# Ionisation energy, electron affinity and minimum direct gap for a set of films with (110) faces that contain oxygen

For 8 films with (110) faces that contain oxygen I calculated the ionisation energy, electron affinity and minimum direct gap with HSE06@PBE, running the calculations in GPAW 26.7.0. The table lists the results. Before these calculations, the crystal structures were relaxed with PBEsol.

| crystal | crystal structure | film | ionisation energy (eV) | electron affinity (eV) | minimum direct gap (eV) |
|---|---|---|---|---|---|
| GeSnO4(110) | I4_1md | 6.9 Å | 9.26 | 5.95 | 3.422 |
| SnO2(110) | I4_1/amd | 7.1 Å | 8.13 | 4.98 | 3.219 |
| Zn3Se2O(110) | – | 12 Å, O at the surface | 5.84 | 4.44 | 1.407 |
| AlGaO3(110) | C2/m | 5.8 Å | 8.41 | 3.63 | 4.896 |
| Ta2O5(110) | Cmmm | 11.1 Å | 7.72 | 3.49 | 4.752 |
| Ba2LiReO6(110) | Fm-3m | 11.4 Å | 6.71 | 3.37 | 3.352 |
| LuNbO4(110) | I4_1/amd | 5.0 Å | 8.71 | 3.20 | 5.511 |
| Li2GeO3(110) | Cmc2_1 | 4.8 Å | 7.28 | 2.17 | 5.117 |

- The electron affinity is largest for GeSnO4(110), at 5.95 eV, and smallest for Li2GeO3(110), at 2.17 eV.
- I see a tendency for crystals with a larger electron affinity to have a smaller minimum direct gap, with some exceptions.
- Compare GeSnO4(110) with Zn3Se2O(110). With 5.95 eV against 4.44 eV, GeSnO4(110) has a larger electron affinity, yet its minimum direct gap of 3.422 eV is larger than the 1.407 eV of Zn3Se2O(110).
- I see the same kind of exception for AlGaO3(110) and Ba2LiReO6(110). With 3.63 eV, AlGaO3(110) has a larger electron affinity than Ba2LiReO6(110) with 3.37 eV, but its minimum direct gap of 4.896 eV is larger than the 3.352 eV of Ba2LiReO6(110).